## Survey of mean nearest-neighbour distance, elastic constant C44 and elastic constant C33 across crystals of space group I4/mmm

This section reports calculated mean nearest-neighbour distance, elastic constant C44 and elastic constant C33 for 17 crystals of space group I4/mmm. All values come from PBEsol calculations carried out in VASP 6.6.1.

| crystal | mean nearest-neighbour distance (Å) | C44 (GPa) | C33 (GPa) |
|---|---|---|---|
| Lu2InN3 | 2.322 | 128 | 358.19 |
| Pb3SeS2 | 2.946 | 18 | 146.03 |
| Mg6HgO7 | 2.084 | 74 | 190.18 |
| Ti3Ru2 | 2.624 | 92 | 340.20 |
| Ti2In | 2.852 | 76 | 168.05 |
| Ag3IBr2 | 2.811 | 8 | 83.04 |
| Li3Ag | 2.809 | 23 | 32.26 |
| AlO | 1.924 | 45 | 205.62 |
| Al2Fe | 2.467 | 173 | 217.79 |
| Ca2As | 2.979 | 30 | 119.03 |
| NbGe2 | 2.752 | 158 | 337.20 |
| V3Ni2 | 2.489 | 104 | 385.76 |
| BaO2 | 1.878 | 31 | 148.26 |
| Ba3In2Cl2O5 | 2.440 | 25 | 90.11 |
| Ti4CN2 | 2.066 | 136 | 434.62 |
| BaAu2Se2 | 2.874 | 11 | 89.14 |
| ThAl8Cu4 | 2.634 | 54 | 176.42 |

The elastic constant C44 and the elastic constant C33 broadly rise together: entries whose elastic constant C44 is higher mostly have an elastic constant C33 that is higher too. Al2Fe and V3Ni2 illustrate an exception: the elastic constant C44 of Al2Fe (173 GPa) is higher than that of V3Ni2 (104 GPa), but the elastic constant C33 of Al2Fe (217.79 GPa) is lower than that of V3Ni2 (385.76 GPa). Of the crystals listed, Ti4CN2 has the highest elastic constant C33, at 434.62 GPa, and Li3Ag the lowest elastic constant C33, at 32.26 GPa. Among the crystals that contain titanium, 3 in all, the mean elastic constant C33 comes to 314.29 GPa, whereas the other entries give a mean of 184.22 GPa.